This entry collects 15 crystals of four elements. For each one, the minimum optical phonon frequency, elastic constant C33 and transverse speed of sound were calculated with MACE-MPA-0+D3(BJ), and the runs were done in MACE 0.3.16.

```
crystal	structure	min. optical phonon at Γ (cm⁻¹)	C33 (GPa)	transverse speed of sound (km/s)
Li2NbSbO6	R-3	123.81	240.7	4.314
ScAgPt3O8	R3m	87.19	173.1	1.852
Y2Al2InN5	R3m	68.87	397.7	3.672
Zn4Si3GeAs8	P-4	61.06	92.1	2.485
Hf2SiSnO8	I-4m2	58.02	429.9	2.829
AlGaAu2O4	R-3m	56.38	401.1	2.511
ScAlBi2O6	P-6m2	50.57	214.5	2.522
ScGaCu2O4	P-3m1	45.06	368.0	2.831
CdCu2GeTe4	I-4	42.94	59.6	1.519
Mg2Pb3SeS4	R3m	37.14	101.5	2.137
Zn2Be3Cd2Te7	R3m	17.08	110.4	1.879
Be3Cd3Se5S	P3m1	15.44	148.2	1.449
Ba2YBiO6	P4/mmm	-103.47	227.4	3.095
BaSrSeO	P4/mmm	-142.21	102.3	2.450
Pb4BiSb3O14	R-3m	-219.15	202.4	2.600
```

The highest transverse speed of sound in the table belongs to Li2NbSbO6, at 4.314 km/s. At the other end, Be3Cd3Se5S has the lowest transverse speed of sound, at 1.449 km/s. By and large, the elastic constant C33 and the transverse speed of sound rise together here: where the elastic constant C33 is higher, the transverse speed of sound is usually higher too.

The trend does not hold for ScAgPt3O8 compared with Zn4Si3GeAs8. Although ScAgPt3O8 has the higher elastic constant C33, 173.1 GPa against 92.1 GPa, its transverse speed of sound of 1.852 km/s is lower than the 2.485 km/s of Zn4Si3GeAs8. There is also an exception in Hf2SiSnO8 relative to Li2NbSbO6. Its elastic constant C33 of 429.9 GPa is higher than the 240.7 GPa of Li2NbSbO6, but its transverse speed of sound of 2.829 km/s is lower than Li2NbSbO6's 4.314 km/s. Y2Al2InN5 and AlGaAu2O4 are almost equal in elastic constant C33, at 397.7 GPa and 401.1 GPa. In transverse speed of sound they are clearly apart, at 3.672 km/s and 2.511 km/s. A mean transverse speed of sound of 1.616 km/s is found for the 3 crystals that contain cadmium, against 2.775 km/s for the remaining ones. In the phonon table, a negative frequency stands for an imaginary one. An imaginary frequency means the structure is not stable in this form.